## Films with (100) faces: band gap, ionisation energy and surface energy

Here are band gap, ionisation energy and surface energy for 10 films with (100) faces. The calculations used PBEsol and were carried out in Quantum ESPRESSO 7.5.

| crystal | crystal structure | film | band gap (eV) | ionisation energy (eV) | surface energy (J/m²) |
|---|---|---|---|---|---|
| Si2GeC(100) | Pmn2_1 | 8.2 Å | 0.24 | 4.890 | 0.811 |
| Ga5SbAs2P2(100) | I-4m2 | 8.0 Å | 0.55 | 4.647 | 0.689 |
| Sr2LiReO6(100) | I4/m | 11.0 Å | 0.72 | 5.602 | 1.132 |
| MgZn3Hg2O6(100) | C2 | 10.1 Å | 0.74 | 5.892 | 0.585 |
| SrZnNF(100) | P4/nmm | 7.3 Å | 1.05 | 4.640 | 0.642 |
| Sr2MgB2S6(100) | C2/m | 14.5 Å | 1.47 | 4.453 | 0.499 |
| Zn5Se4S(100) | I-4m2 | 4.0 Å | 2.42 | 5.771 | 0.354 |
| LiZnPS4(100) | I-4 | 11.4 Å | 2.55 | 6.258 | 0.313 |
| CsSrBr3(100) | Pnma | 8.4 Å | 4.21 | 6.554 | 0.213 |
| Mg3H2Cl4(100) | I4/mmm | 7.3 Å | 4.39 | 7.360 | 0.139 |

Where the surface energy is higher, the band gap is usually smaller. Sr2LiReO6(100) and Si2GeC(100) are one exception to this. The surface energy of Sr2LiReO6(100) is higher (1.132 J/m² against 0.811 J/m²). Its band gap is larger (0.72 eV against 0.24 eV). The band gap ranges from 0.24 eV for Si2GeC(100) to 4.39 eV for Mg3H2Cl4(100).